Ionisation energy, surface energy and minimum direct gap for a set of films that contain fluorine

Below are 20 films that contain fluorine with their ionisation energy, surface energy and minimum direct gap. I computed every value in VASP at the PBE level.

| crystal | crystal structure | film | ionisation energy (eV) | surface energy (J/m²) | minimum direct gap (eV) |
|---|---|---|---|---|---|
| SnF2(001) | P4_12_12 | 8.5 Å | 5.91 | 0.031 | 4.374 |
| CsNaF2(11-20) | R-3m | 3.8 Å | 5.66 | 0.085 | 4.662 |
| CsKF2(110) | P4/mmm | 5.8 Å | 5.16 | 0.089 | 4.309 |
| Cs2ScInF6(110) | Fm-3m | 6.7 Å | 5.75 | 0.096 | 4.268 |
| LaTaN2F2(110) | Cmc2_1 | 3.7 Å | 5.51 | 0.139 | 2.817 |
| PbF2(001) | Pnma | 7.8 Å | 6.60 | 0.163 | 4.544 |
| KF(001) | rock salt | 8.1 Å | 5.97 | 0.178 | 5.111 |
| Na4H3F(110) | P4/mmm | 7.2 Å | 4.30 | 0.210 | 3.546 |
| Cs4RbF5(010) | C2/m | 8.5 Å | 5.13 | 0.231 | 4.262 |
| BaF2(111) | fluorite | 10.8 Å | 7.21 | 0.276 | 6.070 |
| AgHF2(10-10) | R-3m | 7.8 Å | 6.10 | 0.276 | 0.663 |
| LuF3(10-10) | P-3m1 | 13.4 Å | 8.96 | 0.284 | 7.147 |
| CaCdF4(101) | P4/mmm | 6.4 Å | 8.00 | 0.336 | 4.267 |
| RbAlF4(100) | P4/mbm | 5.2 Å | 7.43 | 0.336 | 5.770 |
| KYF4(11-20) | R-3m | 8.1 Å | 7.62 | 0.337 | 6.392 |
| Na3HF2(001) | C2/m | 12.7 Å | 4.65 | 0.360 | 3.881 |
| KCaCO3F(11-20) | P-6m2 | 7.7 Å | 5.68 | 0.427 | 3.795 |
| BaSrF4(11-20) | R-3m | 6.4 Å | 6.13 | 0.457 | 5.166 |
| Ca2ClF3(11-20) | R3m | 5.9 Å | 6.56 | 0.501 | 4.990 |
| CaF2(010) | Pmc2_1 | 12.5 Å | 7.93 | 0.635 | 5.731 |

The minimum direct gap is largest for LuF3(10-10), at 7.147 eV, and smallest for AgHF2(10-10), at 0.663 eV. As a rule, the minimum direct gap is larger where the ionisation energy is higher, though not in every case. This does not hold for AgHF2(10-10) and CsKF2(110): AgHF2(10-10) has the higher ionisation energy of the two, 6.10 eV against 5.16 eV, and still the smaller minimum direct gap, 0.663 eV against 4.309 eV. The ionisation energy hardly differs between AgHF2(10-10) and BaSrF4(11-20), at 6.10 eV and 6.13 eV, yet the minimum direct gap is 0.663 eV for AgHF2(10-10) and 5.166 eV for BaSrF4(11-20). Averaged over the 3 crystals that contain hydrogen, the minimum direct gap is 2.697 eV. For the rest it is 4.922 eV.